### Point defects in crystals that contain oxygen, calculated change in volume per atom, distance to the site's neighbours and maximum gap near the Fermi level

Calculated with HSE12 in the unnamed plane-wave code: change in volume per atom, distance to the site's neighbours and maximum gap near the Fermi level for 8 point defects in crystals that contain oxygen.

| crystal | crystal structure | defect | change in volume (%) | mean distance to neighbours (Å) | max. gap near the Fermi level (eV) |
|---|---|---|---|---|---|
| Ca3SnO | Pm-3m | Si-doped, cell of 40 atoms | −0.95 | 3.3646 | 0.6 |
| Zn2BiSbO6 | R-3 | Se-doped, cell of 30 atoms | 8.69 | 2.6062 | 4.1 |
| ZnO | rock salt | Se-doped, cell of 54 atoms | 3.44 | 2.3610 | 2.6 |
| Ca2Ta2O7 | Fd-3m | S-doped, cell of 44 atoms | 2.67 | 2.3372 | 3.7 |
| LaCuO2 | R-3m | 12.5% Cd | 1.60 | 2.1261 | 2.3 |
| Ga2O3 | C2/m | Fe-doped, cell of 40 atoms | 0.44 | 2.0257 | 4.8 |
| Zr3TiO8 | P-43m | Hf-doped, cell of 48 atoms | 0.74 | 1.9923 | 5.8 |
| BaGeB2O6 | R-3 | 25% Al | 4.15 | 1.7573 | 5.7 |

Hf-doped Zr3TiO8 has the largest maximum gap near the Fermi level at 5.8 eV. Si-doped Ca3SnO has the smallest maximum gap near the Fermi level at 0.6 eV. A larger distance to the site's neighbours generally goes with a smaller maximum gap near the Fermi level here, though not in every case. One exception: the distance to the site's neighbours of Se-doped Zn2BiSbO6 is larger than that of LaCuO2 with 12.5% Cd, 2.6062 Å against 2.1261 Å, yet its maximum gap near the Fermi level, 4.1 eV, is larger than 2.3 eV.